### Crystals with the diamond structure: calculated volume per atom and density

The table below lists the volume per atom and density of 14 crystals with the diamond structure. I calculated all values with BLYP in VASP.

| crystal | volume per atom (Å³) | density (g/cm³) |
|---|---|---|
| Bi | 51.53 | 6.73 |
| Tl | 50.77 | 6.68 |
| Sn | 39.55 | 4.98 |
| Se | 34.28 | 3.83 |
| Ag | 32.49 | 5.51 |
| As | 30.87 | 4.03 |
| Ta | 30.00 | 10.02 |
| Pt | 25.67 | 12.62 |
| Ge | 25.60 | 4.71 |
| Re | 23.39 | 13.22 |
| Ir | 22.76 | 14.02 |
| Ru | 21.31 | 7.88 |
| Cu | 20.58 | 5.13 |
| C | 5.82 | 3.43 |

- The largest volume per atom in the table belongs to Bi, at 51.53 Å³, and the smallest to C, at 5.82 Å³.
- The volume per atom and the density do not appear to be related in any clear way here.
- The density follows from two numbers: the mean atomic mass in u and the volume per atom in Å³. Their ratio, times 1.6605, is the density in g/cm³.
- The volume per atom of Pt (25.67 Å³) is close to that of Ge (25.60 Å³). Their densities, however, differ clearly, at 12.62 g/cm³ and 4.71 g/cm³.